Formation energy and minimum direct gap across crystals that contain fluorine

The table lists the formation energy and minimum direct gap of 15 crystals that contain fluorine, calculated with rev-vdW-DF2 in Quantum ESPRESSO. Mean atomic mass is fixed by the formula and is not a result of the calculations.

```
crystal,mean atomic mass (u),formation energy (eV/atom),minimum direct gap (eV)
PbF2 (Pnma),81.73,-2.4799,4.540
PtAsF (P3m1),96.33,-0.8278,1.532
AuAsF4 (Cmmm),57.98,-1.2991,0.982
SrPbF4 (P4/nmm),61.80,-3.1353,4.239
CaSnI2F2 (P4mm),75.10,-2.2934,2.198
NaScH2F2 (R3m),17.99,-1.9707,3.311
SnPbF4 (P4/nmm),66.98,-2.4205,3.455
AuSbF4 (Cmmm),65.79,-1.4751,0.544
SnPbF4 (C222_1),66.98,-2.4051,3.308
SrSiS2F2 (Pmn2_1),36.30,-2.1039,2.670
PbBrF (P4/nmm),102.03,-1.8486,2.521
Sn2PF (Pmn2_1),71.85,-0.8305,0.939
ScNbF8 (Amm2),28.98,-3.4444,4.112
ScInH2F2 (R3m),33.30,-1.5615,1.333
Na4SrTe2F2 (P4/mmm),52.53,-1.6703,0.654
```

The minimum direct gap ranges from 0.544 eV for AuSbF4 to 4.540 eV for PbF2. In most cases, a crystal with a higher formation energy has a smaller minimum direct gap. One exception is PtAsF compared with Na4SrTe2F2: a higher formation energy (-0.8278 eV/atom against -1.6703 eV/atom), but a larger minimum direct gap (1.532 eV against 0.654 eV). Averaged over the 5 crystals that contain lead, the minimum direct gap is 3.613 eV. For the others it is 1.827 eV.